**Calculated lattice parameter a and density for crystals of space group Fm-3m that contain fluorine**

Below are calculated values of the lattice parameter a and density for 7 crystals of space group Fm-3m that contain fluorine, obtained with LAK in VASP 6.6.1.

```
crystal	a (Å)	density (g/cm³)
Cs2NiF6	8.85	4.2
K2CrF6	8.02	3.1
Cs2NaCrF6	8.68	4.6
Rb2CrF6	8.38	3.8
Rb2NiF6	8.34	3.9
Rb2CaMgF6	8.47	3.8
Cs2SiF6	8.81	4.0
```

As a rule, though not in every case, the crystals with a higher density are also those with a larger lattice parameter a. Rb2NiF6 and Rb2CaMgF6 go against this tendency: with a density of 3.9 g/cm³, Rb2NiF6 exceeds Rb2CaMgF6 (3.8 g/cm³) in this respect, yet its lattice parameter a, 8.34 Å, is smaller than that of Rb2CaMgF6, 8.47 Å.

The density is highest for Cs2NaCrF6 (4.6 g/cm³) and lowest for K2CrF6 (3.1 g/cm³). The 3 crystals that contain caesium have a mean density of 4.3 g/cm³, compared with 3.6 g/cm³ for the others.